**Table of band gap and lattice parameter a for crystals of space group P3m1 that contain germanium**

This table gives calculated band gap and lattice parameter a for 10 crystals of space group P3m1 that contain germanium. The method is LAK, and the program is VASP.

| crystal | band gap (eV) | a (Å) |
|---|---|---|
| TaWGe | 0.0 | 3.2429 |
| ZnGeN2 | 0.0 | 3.2231 |
| Si2Ge3Pb | 0.0 | 4.1527 |
| SiGe2C | 0.0 | 3.7785 |
| Si3Ge3Sn2 | 0.0 | 4.1409 |
| SiGe7 | 0.5 | 4.0530 |
| Si3Ge2Sn | 0.5 | 4.0854 |
| Si5Ge3 | 0.8 | 3.9253 |
| Si3Ge | 1.1 | 3.9072 |
| Si2GeC3 | 1.8 | 3.1480 |

The lattice parameter a does not follow the band gap in any clear way within this set. The largest lattice parameter a belongs to Si2Ge3Pb (4.1527 Å), the smallest lattice parameter a to Si2GeC3 (3.1480 Å).